Computed volume per atom, longitudinal speed of sound and density for a set of crystals that contain cobalt

The table below gives the volume per atom, longitudinal speed of sound and density for 8 crystals that contain cobalt. All values were obtained from MACE-MPA-0 calculations carried out in MACE 0.3.16.

```
crystal    structure  volume per atom (Å³)  longitudinal speed of sound (km/s)  density (g/cm³)
CoCu3     Cu3Au type                 11.72                                 4.9             8.84
Ti7CoSi8          Pm                 14.30                                 7.5             4.49
Fe2CoNi         P3m1                 11.62                                 5.2             8.19
ErCoAuB2       I-4m2                 12.56                                 4.8            11.76
MnCoPd2           Cm                 14.26                                 4.7             9.51
Ta2NbCo9         R3m                 12.19                                 5.8            11.19
Fe2CoPt         Pmmm                 12.93                                 4.9            11.74
CoNi3B2           C2                  8.77                                 6.9             8.09
```

With a longitudinal speed of sound of 7.5 km/s, Ti7CoSi8 stands at the upper end of the range, while MnCoPd2, at 4.7 km/s, marks the lower end. For the majority of entries, a crystal whose density is higher than that of another has a lower longitudinal speed of sound. For Ta2NbCo9 and CoCu3 the trend is reversed: Ta2NbCo9 has the higher density of the two (11.19 g/cm³ against 8.84 g/cm³), while its longitudinal speed of sound is higher (5.8 km/s against 4.9 km/s). Fe2CoNi and CoNi3B2 have nearly the same density (8.19 g/cm³ and 8.09 g/cm³) but clearly different values of the longitudinal speed of sound (5.2 km/s and 6.9 km/s).